**Crystals of space group P6_3/mmc, with calculated minimum direct gap, density and volume per atom**

The minimum direct gap, density and volume per atom listed here for 6 crystals of space group P6_3/mmc are calculated values. We obtained them with AM05 in Quantum ESPRESSO 7.5. The column with the mean atomic mass was not calculated. It is simply worked out from the chemical formula.

| crystal | minimum direct gap (eV) | mean atomic mass (u) | density (g/cm³) | volume per atom (Å³) |
|---|---|---|---|---|
| YN | 0.883 | 51.5 | 5.08 | 16.8 |
| LaN | 0.254 | 76.5 | 6.03 | 21.1 |
| SrO | 2.750 | 51.8 | 4.28 | 20.1 |
| LiO | 2.131 | 11.5 | 2.33 | 8.2 |
| ScN | 1.083 | 29.5 | 3.72 | 13.2 |
| InCuO2 | 0.746 | 52.6 | 6.41 | 13.6 |

Across the table, a higher mean atomic mass tends to go with a larger volume per atom. InCuO2 and YN go against this tendency. InCuO2 has the higher mean atomic mass of the two (52.6 u against 51.5 u), yet its volume per atom (13.6 Å³) is smaller than that of YN (16.8 Å³).